The table lists maximum atomic spin moment and density of states near the Fermi level for 17 crystals that contain manganese, calculated with WC in FLEUR MaX-R8.1. All crystal structures had been relaxed with PBEsol before these calculations. The column of mean atomic mass needs no calculation, since the formula fixes it.

| crystal | max. spin moment of an atom (μB) | mean atomic mass (u) | DOS within 0.2 eV of the Fermi level (states/eV per atom) |
|---|---|---|---|
| MnNi3 (Cu3Au type) | 3.0 | 57.75 | 1.15 |
| Mn2Co3S2 (R-3m) | 3.5 | 50.11 | 0.79 |
| MnCo3Ni3Pt (P-4m2) | 2.6 | 75.36 | 1.50 |
| MnFe3Co2 (P-3m1) | 2.6 | 56.72 | 1.00 |
| MnNi2Sb (Heusler) | 3.4 | 73.52 | 0.55 |
| MnCu2Sn (Cmcm) | 3.2 | 75.19 | 0.50 |
| MnFeB2 (Pmc2_1) | 1.7 | 33.10 | 0.50 |
| MnFePd6 (P4/mmm) | 3.7 | 93.66 | 0.73 |
| SrMn2As2 (P-3m1) | 2.3 | 69.47 | 0.73 |
| Mn3CoNiPt (P4mm) | 3.6 | 79.59 | 0.65 |
| MnCdFePb (P4mm) | 3.6 | 107.60 | 0.87 |
| Mn2Pd5Pt (P4/mmm) | 3.8 | 104.63 | 1.07 |
| MnPd5 (Cmmm) | 3.8 | 97.84 | 1.17 |
| MnNi6Pt (Fm-3m) | 3.4 | 75.27 | 1.22 |
| MnTe (NiAs type) | 3.7 | 91.27 | 0.36 |
| MnZn3 (Cu3Au type) | 2.5 | 62.77 | 0.54 |
| Mn2AlCu (Pmmm) | 2.6 | 50.10 | 0.81 |

Although Mn2Co3S2 and Mn2AlCu nearly match in mean atomic mass (50.11 u against 50.10 u), their maximum atomic spin moments are clearly apart, 3.5 μB against 2.6 μB. Crystals whose mean atomic mass is higher tend to have a larger maximum atomic spin moment as well. One case against the tendency is MnCo3Ni3Pt versus Mn2Co3S2: mean atomic mass 75.36 u against 50.11 u, but maximum atomic spin moment 2.6 μB against 3.5 μB, so the maximum atomic spin moment of MnCo3Ni3Pt is smaller.

Whether every one of these crystals can be made is not shown by such calculations. Some exist only on paper.